Calculated change in volume per atom and distance to the site's neighbours for boron-doped crystals

The following table covers 11 boron-doped crystals. It shows their calculated change in volume per atom and distance to the site's neighbours, obtained with PBEsol in the unnamed plane-wave code.

```
crystal	crystal structure	defect	change in volume (%)	mean distance to neighbours (Å)
In2Ge2O7	C2/m	B-doped, cell of 33 atoms	-4.10	1.490
HgTe	zinc blende	B-doped, cell of 32 atoms	-2.99	2.326
Ba3SiO5	I4/mcm	B-doped, cell of 72 atoms	-1.09	1.515
ZrTa3C4	Pm-3m	B-doped, cell of 32 atoms	0.51	2.263
GaSb	zinc blende	B-doped, cell of 32 atoms	-2.91	2.334
TaNbC2	R-3m	B-doped, cell of 28 atoms	0.57	2.246
Hf3VN4	Cmmm	B-doped, cell of 32 atoms	1.08	2.219
WMoSi4C6	P3m1	B-doped, cell of 48 atoms	-1.33	1.739
Ag2GeS3	Cmc2_1	B-doped, cell of 36 atoms	-3.65	1.947
SiGe6Sn	P3m1	B-doped, cell of 32 atoms	-2.85	2.180
Ge	P6_3/mmc	B-doped, cell of 48 atoms	-2.76	2.126
```

Put the change in volume per atom column next to the distance to the site's neighbours column and no pattern appears. In this set there is no clear link between them. The 4 crystals that contain germanium have a mean change in volume per atom of -3.34 %. For the rest, the mean is -0.88 %. Of all the crystals here, B-doped Hf3VN4 has the largest change in volume per atom, with 1.08 %. The smallest change in volume per atom is found for B-doped In2Ge2O7, with -4.10 %.